Notes on lattice parameter a, Debye temperature and elastic constant C44 of crystals of the Cu3Au type

I ran PET-OMat-S calculations in UPET 0.3.1 for 10 crystals of the Cu3Au type and collected their lattice parameter a, Debye temperature and elastic constant C44 in the table below.

| crystal | a (Å) | elastic Debye temperature (K) | C44 (GPa) |
|---|---|---|---|
| Co3Ge | 3.5680 | 356 | 92.5 |
| Ni3Ge | 3.5683 | 459 | 108.3 |
| TiCo3 | 3.5736 | 460 | 132.0 |
| Co3Mo | 3.5813 | 513 | 156.7 |
| Ru3Mo | 3.8506 | 473 | 194.4 |
| NiPd3 | 3.8509 | 306 | 82.1 |
| NbRu3 | 3.9006 | 436 | 154.7 |
| ScSi3 | 3.9606 | 381 | 39.4 |
| ScPd3 | 4.0069 | 310 | 78.7 |
| LaPd3 | 4.2300 | 265 | 48.2 |

As a rule in this table, a higher elastic constant C44 goes together with a higher Debye temperature. One pair that does not fit is NiPd3 (elastic constant C44 82.1 GPa, Debye temperature 306 K) and ScSi3 (elastic constant C44 39.4 GPa, Debye temperature 381 K). The elastic constant C44 of NiPd3 is higher, and still its Debye temperature is lower. Taking only the 3 crystals that contain palladium, I get a mean Debye temperature of 294 K, against 440 K for all other entries. Co3Mo has the highest Debye temperature in the table, 513 K, and LaPd3 has the lowest Debye temperature, 265 K.